Point defects in crystals that contain cadmium: maximum shift of a host atom, outward shift of the neighbours and defect formation energy

The table lists the maximum shift of a host atom, outward shift of the neighbours and defect formation energy of 8 point defects in crystals that contain cadmium. All values were calculated with MACE-MPA-0 in MACE.

\begin{tabular}{lrrrrr}
\hline
crystal & crystal structure & defect & max. shift of a host atom (Å) & mean outward shift of neighbours (Å) & defect formation energy (eV) \\
\hline
CdSnO3 & C2/m & Sn-on-Cd antisite, cell of 30 atoms & 0.2 & -0.09 & -0.312 \\
Cd2SeS & R3m & Se-on-S antisite, cell of 28 atoms & 0.1 & 0.09 & -0.008 \\
Mg3CdTe4 & P-43m & Cd-on-Mg antisite, cell of 32 atoms & 0.1 & 0.05 & 0.832 \\
CdPbTe2 & R-3m & Cd vacancy, cell of 27 atoms & 0.1 & 0.07 & 1.296 \\
CdO & Imm2 & Cd vacancy, −1\% biaxial strain in the (110) plane, cell of 31 atoms & 0.2 & 0.22 & 1.974 \\
Al2CdS4 & I-4 & S vacancy, cell of 34 atoms & 1.1 & -0.40 & 3.307 \\
CdSb2O6 & P-31m & O vacancy, cell of 26 atoms & 0.2 & -0.03 & 4.032 \\
Lu2CdSe4 & spinel & Lu vacancy, cell of 27 atoms & 0.1 & 0.01 & 6.857 \\
\hline
\end{tabular}

The highest defect formation energy in the table belongs to the Lu vacancy in Lu2CdSe4, with 6.857 eV. The lowest belongs to the Sn-on-Cd antisite in CdSnO3, with −0.312 eV. Sorting the crystals by outward shift of the neighbours does not put them in any clear order of defect formation energy. Defect charge: neutral. Reference for exchanged atoms: the pure elements.